## Calculated change in volume per atom and substitution energy of point defects in crystals that contain silicon

This table covers 16 point defects in crystals that contain silicon. For each crystal it gives the change in volume per atom and substitution energy. The values come from calculations with PBEsol in GPAW 26.7.0.

| crystal | crystal structure | defect | change in volume (%) | substitution energy (eV) |
|---|---|---|---|---|
| Si5C3 | P-43m | In-doped, cell of 32 atoms | 1.4 | 3.9 |
| Si6Ge5Sn | P3m1 | Co-doped, cell of 36 atoms | -1.0 | 1.5 |
| Si9Ge | I-4 | Bi-doped, cell of 40 atoms | 1.3 | 1.4 |
| ZrCuSiAs | P4/nmm | Sn-doped, cell of 32 atoms | 1.3 | 1.3 |
| SiGe2 | I-4m2 | Sb-doped, cell of 30 atoms | 1.7 | 0.9 |
| MoSiC2 | P-4m2 | Sb-doped, cell of 32 atoms | 1.0 | 0.8 |
| SiGe5 | P3m1 | P-doped, cell of 36 atoms | 0.2 | 0.4 |
| TiSi2 | Fddd | Hf-doped, cell of 36 atoms | 1.3 | 0.4 |
| SiGe | Imm2 | As-doped, −1% biaxial strain in the (001) plane, cell of 32 atoms | 0.2 | 0.3 |
| TaSi2 | P6_222 | Al-doped, cell of 27 atoms | 0.7 | 0.3 |
| Si5Ge3 | P3m1 | Ga-doped, cell of 32 atoms | 0.4 | 0.3 |
| SiGe3 | P-6m2 | P-doped, cell of 32 atoms | -0.7 | 0.2 |
| Si5GeSn2 | Cmm2 | Ga-doped, cell of 32 atoms | 0.4 | 0.1 |
| Si2GeC | P-4m2 | As-doped, cell of 32 atoms | -0.2 | 0.1 |
| Si6SnC | P1 | Al-doped, cell of 32 atoms | -1.9 | -0.3 |
| NbSi3C4 | P3m1 | V-doped, cell of 32 atoms | -1.4 | -0.4 |

The largest change in volume per atom in the table belongs to Sb-doped SiGe2, at 1.7 %. The smallest belongs to Al-doped Si6SnC, at -1.9 %. As a rule, a larger change in volume per atom goes with a higher substitution energy in this table. Compare Al-doped TaSi2 with Co-doped Si6Ge5Sn. Al-doped TaSi2 has a change in volume per atom of 0.7 %, Co-doped Si6Ge5Sn one of -1.0 %. Still, Al-doped TaSi2 has a lower substitution energy, with 0.3 eV against 1.5 eV. Split the table into two groups. The 3 crystals that contain tin have a mean change in volume per atom of -0.8 %. The rest have a mean of 0.6 %.

All defects here carry no charge. The atoms that are added or removed are exchanged with the pure elements.